Calculations with PET-OMAD-S in UPET gave the mean nearest-neighbour distance and density of 11 crystals that contain oxygen. These values are collected in the table. Mean atomic mass depends only on the formula. It is not a result of the calculations.

```
crystal,mean atomic mass (u),mean nearest-neighbour distance (Å),density (g/cm³)
AlGaO3 (R-3),29,1.88,5.26
NbNO (I4_1md),41,1.95,5.23
GeO2 (Ima2),35,1.75,3.01
NaLaHfSnO6 (I-4),56,2.15,7.05
ZrTiO4 (P4/nbm),34,1.91,5.41
Lu2Si2O7 (C2/m),47,1.74,6.15
HfNbPb2O6 (P4/mmm),78,2.19,9.59
CaCdC2O6 (R-3),27,1.50,3.84
ZrSiO4 (P2_1/c),31,1.82,5.06
KYNb2O6 (P4/mmm),41,2.14,5.37
VWO5 (I4mm),45,1.81,4.54
```

The density is highest for HfNbPb2O6 and lowest for GeO2. The values are 9.59 g/cm³ and 3.01 g/cm³. The mean nearest-neighbour distance tends to follow the density. It is mostly larger where the density is higher. Check Lu2Si2O7 and NbNO for yourself. Lu2Si2O7 has the higher density (6.15 g/cm³, against 5.23 g/cm³ for NbNO), yet its mean nearest-neighbour distance (1.74 Å) is smaller than that of NbNO (1.95 Å). 3 crystals in the table contain niobium. Their mean density is 6.73 g/cm³. The others average 5.04 g/cm³. Calculations of this kind do not show whether all these crystals can be made. Some exist only on paper.